For 12 silicon vacancies in crystals that contain silicon, defect formation energy and density of states near the Fermi level were computed. The method was PBE, and the program was Quantum ESPRESSO 7.5. The table shows the results.

| crystal | crystal structure | defect | defect formation energy (eV) | DOS within 0.4 eV of the Fermi level (states/eV per atom) |
|---|---|---|---|---|
| Si5GeC4 | Imm2 | Si vacancy (next to 3 C), cell of 29 atoms | 0.7 | 0.08 |
| Ti8Si7Ge | P2/m | Si vacancy (site 3 of 5), cell of 31 atoms | 2.0 | 0.69 |
| W3Si5Ge | Cm | Si vacancy (site 2 of 5), cell of 26 atoms | 2.5 | 0.34 |
| SiSn | R3m | Si vacancy (next to 1 Si and 3 Sn), cell of 31 atoms | 1.4 | 0.21 |
| CoCu2SiS4 | I-42m | Si vacancy, cell of 31 atoms | 2.7 | 0.57 |
| PdPtSi2 | Pmn2_1 | Si vacancy (site 2 of 2), cell of 31 atoms | 0.8 | 0.25 |
| PdPt2IrSi4 | Pm | Si vacancy (site 3 of 4), +2% biaxial strain in the (001) plane, cell of 31 atoms | 2.2 | 0.30 |
| SnGeSiC | R3m | Si vacancy, cell of 27 atoms | 2.4 | 0.19 |
| Nb3Si | Pm-3n | Si vacancy, cell of 31 atoms | 3.1 | 1.11 |
| CoNi3Si8 | Cmmm | Si vacancy (next to 2 Co, 2 Ni and 6 Si), cell of 23 atoms | 1.5 | 0.28 |
| CoNiSi4 | P4/mmm | Si vacancy, cell of 23 atoms | 2.0 | 0.32 |
| WSi2 | I4/mmm | Si vacancy, cell of 26 atoms | 2.5 | 0.34 |

Where the defect formation energy is higher, the density of states near the Fermi level is mostly higher too. The Si vacancy in SnGeSiC and the Si vacancy in CoNi3Si8 break the trend. The defect formation energy is higher for the Si vacancy in SnGeSiC (2.4 eV) than for the Si vacancy in CoNi3Si8 (1.5 eV). The density of states near the Fermi level is lower for the Si vacancy in SnGeSiC (0.19 states/eV per atom) than for the Si vacancy in CoNi3Si8 (0.28 states/eV per atom). The Si vacancy in W3Si5Ge and the Si vacancy in Ti8Si7Ge form a further exception. The Si vacancy in W3Si5Ge has the higher defect formation energy (2.5 eV, with 2.0 eV for the Si vacancy in Ti8Si7Ge). Its density of states near the Fermi level is nevertheless lower (0.34 states/eV per atom, with 0.69 states/eV per atom for the Si vacancy in Ti8Si7Ge). The Si vacancy in Nb3Si has the highest density of states near the Fermi level in the table, 1.11 states/eV per atom. The lowest density of states near the Fermi level belongs to the Si vacancy in Si5GeC4, with 0.08 states/eV per atom.